# Density and volume per atom, crystals that contain ruthenium

This table gives 7 crystals that contain ruthenium with their density and volume per atom, calculated in VASP with LDA+SOC. The mean atomic mass is fixed by the formula and is not a result of the runs.

```
crystal           density (g/cm³)  volume per atom (Å³)  mean atomic mass (u)
AlRu (CsCl type)              8.2                 12.98                  64.0
TiRu (CsCl type)              8.9                 13.82                  74.5
NbRu (CsCl type)             10.5                 15.35                  97.0
RhRu (WC type)               12.9                 13.16                 102.0
TaRu (CsCl type)             15.4                 15.24                 141.0
PtRu (WC type)               17.6                 14.01                 148.1
Ta2RuW (Heusler)             17.1                 15.70                 161.7
```

Ta2RuW has the largest volume per atom at 15.70 Å³. AlRu has the smallest volume per atom at 12.98 Å³. A higher mean atomic mass generally goes with a larger volume per atom here, though not in every case. One exception: the mean atomic mass of PtRu is higher than that of NbRu, 148.1 u against 97.0 u, yet its volume per atom, 14.01 Å³, is smaller than 15.35 Å³.